**Crystals with the cubic Laves structure: densities of states near the Fermi level**

Here we collect calculated densities of states near the Fermi level for 16 crystals with the cubic Laves structure. The calculations used WC and were run in FLEUR. We took the structures as relaxed with PBEsol and did not relax them again. Unlike the other columns, the mean atomic mass follows from the chemical formula and needs no calculation.

| crystal | mean atomic mass (u) | DOS within 0.2 eV of the Fermi level (states/eV per atom) |
|---|---|---|
| Co2Mo | 71 | 1.71 |
| HfZn2 | 103 | 1.16 |
| MnCo2 | 58 | 1.14 |
| SrRh2 | 98 | 1.13 |
| SrIr2 | 157 | 1.02 |
| ZrFe2 | 68 | 0.94 |
| Fe2Ni | 57 | 0.87 |
| HfNi2 | 99 | 0.65 |
| LaAl2 | 64 | 0.64 |
| YAl2 | 48 | 0.64 |
| ScAl2 | 33 | 0.62 |
| HfMo2 | 123 | 0.52 |
| SrPd2 | 100 | 0.49 |
| NaAg2 | 80 | 0.28 |
| MgZn2 | 52 | 0.24 |
| Au2Bi | 201 | 0.23 |

In this table there is no clear relation between the density of states near the Fermi level and the mean atomic mass. The density of states near the Fermi level is highest for Co2Mo (1.71 states/eV per atom) and lowest for Au2Bi (0.23 states/eV per atom).